Crystals of space group Pmm2, calculated mean nearest-neighbour distance, density and density of states near the Fermi level

The table lists the mean nearest-neighbour distance, density and density of states near the Fermi level of 10 crystals of space group Pmm2, calculated with PBE in GPAW 26.7.0. The mean atomic mass is not a calculated result but follows from the formula.

| crystal | mean nearest-neighbour distance (Å) | density (g/cm³) | DOS within 0.2 eV of the Fermi level (states/eV per atom) | mean atomic mass (u) |
|---|---|---|---|---|
| Si5GeC2 | 2.11 | 3.24 | 0.086 | 29.63 |
| CsGaTeSe | 2.79 | 4.28 | 0.120 | 102.30 |
| TaSnPbC | 2.34 | 8.85 | 0.343 | 129.72 |
| GaSbAsP | 2.52 | 4.51 | 0.395 | 74.34 |
| Ag3Hg3Sn2 | 2.98 | 10.42 | 0.404 | 145.35 |
| NaLiMn2S4 | 2.46 | 3.16 | 0.439 | 33.51 |
| HfTa3Si4 | 2.68 | 10.45 | 0.459 | 104.21 |
| Ti2V2CN3 | 2.07 | 5.62 | 0.551 | 31.46 |
| TaNbCN | 2.25 | 11.10 | 0.555 | 74.97 |
| LaCoSeO2 | 2.11 | 6.31 | 0.585 | 61.76 |

The mean nearest-neighbour distance is mostly larger where the mean atomic mass is higher, though not in every case. TaSnPbC and CsGaTeSe run against this tendency: TaSnPbC has the higher mean atomic mass (129.72 u against 102.30 u), yet its mean nearest-neighbour distance is smaller (2.34 Å against 2.79 Å).

PBE usually gives volumes slightly larger than measured, and therefore densities slightly too low.